A comparison of mean nearest-neighbour distance and formation energy in crystals that contain lithium

Listed below are the mean nearest-neighbour distance and formation energy of 13 crystals that contain lithium, as obtained from calculations at the PBEsol level with GPAW 26.7.0.

| crystal | structure | mean nearest-neighbour distance (Å) | formation energy (eV/atom) |
|---|---|---|---|
| LiAgB2C2 | Imm2 | 1.895 | 0.0522 |
| Li6MoO6 | R-3 | 1.930 | -2.0078 |
| LiZnFe2As2 | P4mm | 2.396 | -0.2922 |
| LiNi | CsCl type | 2.417 | 0.2445 |
| LiY3Se2S3 | P-62m | 2.483 | -1.4789 |
| LiGaSeS | P2/m | 2.549 | -0.8491 |
| Li3AgCl4 | R-3m | 2.572 | -1.5070 |
| Li2Br3 | R-3c | 2.594 | -1.2063 |
| Li5Sn2 | R-3m | 2.764 | -0.4279 |
| LiMgPdSn | F-43m | 2.784 | -0.6129 |
| LiInTe2 | I4/mcm | 2.952 | -0.4846 |
| LiCd7 | P-6m2 | 2.975 | -0.0494 |
| CaLi5 | P6/mmm | 3.011 | 0.0240 |

Within this set, the formation energy offers no reliable guide to the mean nearest-neighbour distance. The highest formation energy in the table belongs to LiNi, with 0.2445 eV/atom. At the other end of the range lies Li6MoO6, with -2.0078 eV/atom.